Below are 19 crystals of space group I-42m with their mean nearest-neighbour distance and band gap. All values were calculated with vdW-DF-cx using SIESTA. Keep in mind that these results say nothing about whether each crystal can be made. Some are known only from calculations.

<table>
<tr><th>crystal</th><th>mean nearest-neighbour distance (Å)</th><th>band gap (eV)</th></tr>
<tr><td>Cu2ZnSnS4</td><td>2.32</td><td>0.00</td></tr>
<tr><td>LiZr4CuSb6</td><td>2.88</td><td>0.00</td></tr>
<tr><td>SrCaPb2O6</td><td>2.26</td><td>0.00</td></tr>
<tr><td>Si5Sn3</td><td>2.62</td><td>0.00</td></tr>
<tr><td>Cu2ZnSnSe4</td><td>2.46</td><td>0.00</td></tr>
<tr><td>ZnCu2PbSe4</td><td>2.48</td><td>0.00</td></tr>
<tr><td>ZnAg2SnS4</td><td>2.42</td><td>0.19</td></tr>
<tr><td>Zn2GaCuTe4</td><td>2.60</td><td>0.67</td></tr>
<tr><td>Ca2GaCuTe4</td><td>2.73</td><td>0.74</td></tr>
<tr><td>ZrZnCu2Se4</td><td>2.46</td><td>0.81</td></tr>
<tr><td>Mg2GaCuTe4</td><td>2.66</td><td>0.89</td></tr>
<tr><td>TiSn3O8</td><td>1.99</td><td>1.47</td></tr>
<tr><td>SrCaSn2O6</td><td>2.17</td><td>1.66</td></tr>
<tr><td>LaAl2BiO6</td><td>2.03</td><td>2.44</td></tr>
<tr><td>K3TaO8</td><td>1.86</td><td>2.99</td></tr>
<tr><td>Rb3TaO8</td><td>1.89</td><td>3.00</td></tr>
<tr><td>Cs3TaO8</td><td>1.92</td><td>3.04</td></tr>
<tr><td>Hf3TiO8</td><td>1.98</td><td>3.37</td></tr>
<tr><td>ZrHf3O8</td><td>2.07</td><td>4.33</td></tr>
</table>

In most cases, the crystals with a larger band gap show a smaller mean nearest-neighbour distance. Mg2GaCuTe4 and SrCaPb2O6 go against the trend. With 0.89 eV against 0.00 eV, Mg2GaCuTe4 has the larger band gap, yet its mean nearest-neighbour distance of 2.66 Å is larger than the 2.26 Å of SrCaPb2O6.